**Values of density of states near the Fermi level, substitution energy, distance to the site's neighbours and change in volume per atom for a set of point defects in crystals that contain zirconium**

Each row of the table is one of 6 point defects in crystals that contain zirconium. The density of states near the Fermi level, substitution energy, distance to the site's neighbours and change in volume per atom are given for each. The calculations used PBEsol and were run in the unnamed plane-wave code.

```
crystal   crystal structure                      defect  DOS within 0.4 eV of the Fermi level (states/eV per atom)  substitution energy (eV)  mean distance to neighbours (Å)  change in volume (%)
Zr2Al4C5               R-3m   B-doped, cell of 33 atoms                                                       0.22                       2.1                           2.0840                 1.353
ZrHfN2                P-6m2  Ta-doped, cell of 36 atoms                                                       0.25                       1.3                           2.2153                -0.736
ZrN               rock salt  Ta-doped, cell of 54 atoms                                                       0.32                       1.8                           2.2294                -0.493
Zr4HfN4                I4/m  Ta-doped, cell of 36 atoms                                                       0.39                       0.8                           2.2073                -0.699
Zr3O                 P6_322  Cl-doped, cell of 24 atoms                                                       0.70                       4.2                           2.4436                 3.180
ZrHfV4                F-43m  Na-doped, cell of 24 atoms                                                       1.49                       2.7                           3.1882                 2.859
```

There is a trend here. As the change in volume per atom goes up, the substitution energy tends to go up too. Expect some exceptions. Not every pair follows the trend. For Ta-doped Zr4HfN4 the change in volume per atom is -0.699 % and the substitution energy is 0.8 eV. For Ta-doped ZrHfN2 they are -0.736 % and 1.3 eV. So Ta-doped Zr4HfN4 has the larger change in volume per atom, but its substitution energy is lower. Which crystal has the largest change in volume per atom? It is Cl-doped Zr3O, at 3.180 %. The smallest belongs to Ta-doped ZrHfN2, at -0.736 %. The defects are neutral. Their energies are for atoms exchanged with the pure elements.